**Calculated density and mean nearest-neighbour distance, crystals of space group C2/m that contain nitrogen**

We calculate density and mean nearest-neighbour distance for 12 crystals of space group C2/m that contain nitrogen with LDA, running VASP, and list the results below. Mean atomic mass needs no calculation. The formula fixes it. Calculated with LDA, volumes are usually slightly too small and densities slightly too high.

```
crystal     mean atomic mass (u)  density (g/cm³)  mean nearest-neighbour distance (Å)
TaW5N6                        99           16.483                                 2.17
Lu3In2N5                      82           10.944                                 2.30
Li2TaBiN4                     57            8.492                                 2.14
HfTi5N6                       42            7.319                                 2.08
Li2TaVN4                      38            6.798                                 2.01
Ti2NbN3                       38            6.685                                 2.10
La2Sc2InN5                    55            6.619                                 2.29
Y6GaInN8                      52            6.542                                 2.33
YSc3In2N6                     45            6.221                                 2.25
ZrTi3N4                       36            6.179                                 2.08
Y6ScAlN8                      45            5.762                                 2.32
YSc2N3                        37            5.117                                 2.25
```

The density spans from 5.117 g/cm³ for YSc2N3 to 16.483 g/cm³ for TaW5N6. The mean atomic mass and the density tend to rise together here: a higher mean atomic mass usually comes with a higher density.

Compare La2Sc2InN5 with HfTi5N6: the mean atomic mass of La2Sc2InN5 is higher (55 u against 42 u), and still its density is lower, at 6.619 g/cm³ against 7.319 g/cm³. La2Sc2InN5 is the less dense of the two although its atoms are heavier. They take up more room, 13.864 Å³ per atom against 9.489 Å³ for HfTi5N6, and since density is the mean atomic mass over the volume per atom, that accounts for it. Among these crystals, 3 contain tantalum. Their density averages 10.591 g/cm³, while the rest average 6.821 g/cm³.